Films with (010) faces: calculated band gap, ionisation energy and electron affinity

We begin with a table of 6 films with (010) faces. It shows the band gap, ionisation energy and electron affinity of each crystal, calculated in Quantum ESPRESSO with WC. These calculations start from crystal structures that had been relaxed with r2SCAN.

```
crystal	crystal structure	film	band gap (eV)	ionisation energy (eV)	electron affinity (eV)
ZnWO4(010)	P2/c	11.4 Å	3.03	7.22	4.19
Ta2O5(010)	Cmmm	19.5 Å	0.97	5.62	4.65
Cd2HgTe2S(010)	Imm2	6.7 Å	0.97	5.17	4.20
OsP2(010)	Pnnm	5.9 Å	0.18	5.11	4.93
Ga2InAs3(010)	Imm2	18.7 Å	0.50	4.84	4.34
Mg2TaN3(010)	C2/m	13.9 Å	0.30	4.62	4.32
```

- Among these crystals, the band gap is largest for ZnWO4(010) and smallest for OsP2(010), with values of 3.03 eV and 0.18 eV respectively.
- In most cases, a crystal whose band gap is larger also has an ionisation energy that is higher.
- The tendency does not hold for every pair. Compare Ga2InAs3(010) and OsP2(010): Ga2InAs3(010) has the larger band gap (0.50 eV against 0.18 eV), while its ionisation energy is lower (4.84 eV against 5.11 eV).